## Summary: density of states near the Fermi level, band gap and lattice parameter a of crystals of space group R-3m that contain nitrogen

I calculated the density of states near the Fermi level, band gap and lattice parameter a of 13 crystals of space group R-3m that contain nitrogen with LAK, using VASP, and the values are collected below.

| crystal | DOS within 0.2 eV of the Fermi level (states/eV per atom) | band gap (eV) | a (Å) |
|---|---|---|---|
| Sr2N | 0.3 | 0.000 | 3.8681 |
| Mo2N | 0.5 | 0.000 | 2.9097 |
| Zr2Nb2CN3 | 0.3 | 0.000 | 3.2481 |
| Ta2Nb3N5 | 0.4 | 0.000 | 3.1451 |
| Ca2N | 0.3 | 0.000 | 3.6178 |
| Zr4C3N | 0.1 | 0.000 | 3.3391 |
| Zr2Hf2CN3 | 0.3 | 0.000 | 3.2642 |
| Hf5C2N3 | 0.2 | 0.000 | 3.2502 |
| Zr5C2N3 | 0.2 | 0.000 | 3.3077 |
| ZrTiN2 | 0.4 | 0.000 | 3.1557 |
| ZrTi4N5 | 0.4 | 0.000 | 3.0747 |
| Zr3TiN4 | 0.3 | 0.000 | 3.2184 |
| Hf2Ti2VN5 | 0.5 | 0.000 | 3.0970 |

In general, where the lattice parameter a is larger, the density of states near the Fermi level tends to be lower. Sr2N and Hf5C2N3 go against this. Sr2N has the larger lattice parameter a of the two (3.8681 Å against 3.2502 Å), but its density of states near the Fermi level of 0.3 states/eV per atom is higher than the 0.2 states/eV per atom of Hf5C2N3. I also see the tendency broken for Ca2N against Zr5C2N3. With 3.6178 Å, Ca2N has a larger lattice parameter a than Zr5C2N3 (3.3077 Å), while its density of states near the Fermi level (0.3 states/eV per atom) is higher than that of Zr5C2N3 (0.2 states/eV per atom). Of all entries, Sr2N shows the largest lattice parameter a, at 3.8681 Å, while the smallest lattice parameter a belongs to Mo2N, at 2.9097 Å.